### Calculated density of states near the Fermi level and maximum atomic spin moment of point defects in crystals that contain iron

For 9 point defects in crystals that contain iron, the density of states near the Fermi level and maximum atomic spin moment were calculated with PBE using Quantum ESPRESSO. The results are given below.

| crystal | crystal structure | defect | DOS within 0.4 eV of the Fermi level (states/eV per atom) | max. spin moment of an atom (μB) |
|---|---|---|---|---|
| Fe2Ni | I4/mmm | 11.1% Zn | 0.80 | 2.610 |
| MnFe2Co2Ni7 | Pmmm | 14.3% Cu | 0.81 | 3.199 |
| Fe2Co3 | I4/mmm | 25% Zn | 0.77 | 2.792 |
| FeNi3 | Cu3Au type | B interstitial, cell of 33 atoms | 0.84 | 2.976 |
| Fe3N | P6_322 | O-doped, cell of 24 atoms | 0.84 | 2.287 |
| Fe | I4/mmm | B interstitial, cell of 33 atoms | 1.20 | 1.722 |
| Fe2CoNi | Pmmm | 12.5% Pt | 0.98 | 2.692 |
| Fe3Re | P6_3/mmc | Mo-doped, cell of 24 atoms | 1.08 | 0.037 |
| Ba2NbFeO6 | P4/mmm | 16.7% F | 0.24 | 3.021 |

Where the maximum atomic spin moment is larger, the density of states near the Fermi level is usually lower. The B interstitial in FeNi3 and Fe2Ni with 11.1% Zn run against this tendency: the B interstitial in FeNi3 has the larger maximum atomic spin moment (2.976 μB against 2.610 μB), yet its density of states near the Fermi level is higher (0.84 states/eV per atom against 0.80 states/eV per atom). One more deviation occurs between MnFe2Co2Ni7 with 14.3% Cu and Fe2Co3 with 25% Zn. Despite the larger maximum atomic spin moment of MnFe2Co2Ni7 with 14.3% Cu (3.199 μB, compared with 2.792 μB for Fe2Co3 with 25% Zn), its density of states near the Fermi level is higher: 0.81 states/eV per atom against 0.77 states/eV per atom. At 3.199 μB, the maximum atomic spin moment of MnFe2Co2Ni7 with 14.3% Cu is the largest in the set. That of Mo-doped Fe3Re, 0.037 μB, is the smallest. Crystals that contain nickel, 4 in number, average a maximum atomic spin moment of 2.869 μB. The rest average 1.972 μB.